Crystals of space group Pmm2: calculated formation energy, band gap, minimum optical phonon frequency and bulk modulus

For this exercise we take 16 crystals of space group Pmm2 and tabulate their formation energy, band gap, minimum optical phonon frequency and bulk modulus, values that were calculated with LDA using CP2K.

```
crystal    formation energy (eV/atom)  band gap (eV)  min. optical phonon at Γ (cm⁻¹)  bulk modulus (GPa)
GaSb3As3P                        0.02            0.0                               51               54.03
SnPbSeS                         -0.48            0.0                               32               52.23
In4Sb3P                         -0.11            0.0                               37               50.95
Al4SbAs3                        -0.40            0.9                               69               68.91
AlInAsP                         -0.37            1.1                               79               72.95
GaInSbN                         -0.02            0.0                               84               79.58
Al4SbAsP2                       -0.45            0.5                               72               75.18
GeSn2C                           0.68            0.0                               87               79.36
SiGe2Pb                          0.20            0.0                               59               62.08
Cu3Ag3Sn2                        0.07            0.0                               58              118.27
GaInBiP                         -0.05            0.0                               32               56.07
GaInSbP                         -0.15            0.0                               48               61.80
HgPb3Te3S                       -0.31            0.2                               24               40.59
AlGa7Sb8                        -0.15            0.2                               40               56.34
AlBSbAs                          0.15            0.0                               84               83.57
In3BAs2P2                       -0.02            0.0                               48               73.79
```

Of all the crystals in the table, Cu3Ag3Sn2 has the highest bulk modulus, 118.27 GPa, and HgPb3Te3S the lowest, 40.59 GPa. There is a general tendency for the minimum optical phonon frequency to be higher in crystals whose bulk modulus is higher, even if not every pair follows it. A case that runs against it is Cu3Ag3Sn2, whose bulk modulus of 118.27 GPa exceeds the 72.95 GPa of AlInAsP, while its minimum optical phonon frequency of 58 cm⁻¹ is lower than the value for AlInAsP, 79 cm⁻¹. Taking the 3 crystals that contain lead as one group, we find a mean bulk modulus of 51.63 GPa, and for all other crystals 71.60 GPa. The crystals AlInAsP and In3BAs2P2 have nearly the same bulk modulus, 72.95 GPa and 73.79 GPa, yet their minimum optical phonon frequency differs clearly: 79 cm⁻¹ against 48 cm⁻¹.